**Results for crystals that contain lead: elastic constant C44, Young's modulus, bulk modulus and minimum optical phonon frequency**

The table covers 10 crystals that contain lead. Their elastic constant C44, Young's modulus, bulk modulus and minimum optical phonon frequency were obtained from calculations with GFN1-xTB in tblite.

| crystal | structure | C44 (GPa) | Young's modulus (GPa) | bulk modulus (GPa) | min. optical phonon at Γ (cm⁻¹) |
|---|---|---|---|---|---|
| Si4PbC5 | I-4 | 154.1 | 292.93 | 185 | 160.2 |
| Si5PbC6 | P31m | 93.9 | 290.32 | 186 | 140.2 |
| Si7PbC8 | F-43m | 155.7 | 300.93 | 192 | 125.3 |
| Si4Ge2PbC3 | I-4m2 | 79.7 | 166.18 | 123 | 73.8 |
| Si5Ge2Pb | R3m | 22.8 | 68.02 | 62 | 30.8 |
| CdPb4Se5 | I4/mmm | 11.7 | 79.94 | 75 | 22.0 |
| Ge15Pb | P3m1 | 24.6 | 70.83 | 65 | 21.4 |
| Ge4Sn5Pb | R3m | 17.5 | 46.91 | 54 | 21.3 |
| Ge5Sn4Pb | R3m | 18.0 | 51.15 | 58 | 20.4 |
| ZnPb6Se7 | R-3m | 12.8 | 43.16 | 71 | −25.3 |

The Young's modulus follows the bulk modulus in most cases: a higher bulk modulus, a higher Young's modulus. ZnPb6Se7 has a higher bulk modulus than Si5Ge2Pb, 71 GPa against 62 GPa, but a lower Young's modulus, 43.16 GPa against 68.02 GPa. This runs against the trend. In the table, Ge4Sn5Pb has the lowest bulk modulus, 54 GPa, and Si7PbC8 the highest, 192 GPa. Averaged over the 4 crystals that contain carbon, the bulk modulus is 172 GPa, against 64 GPa for the rest. Phonon frequencies listed as negative are imaginary. Where they occur, the structure is not stable as given.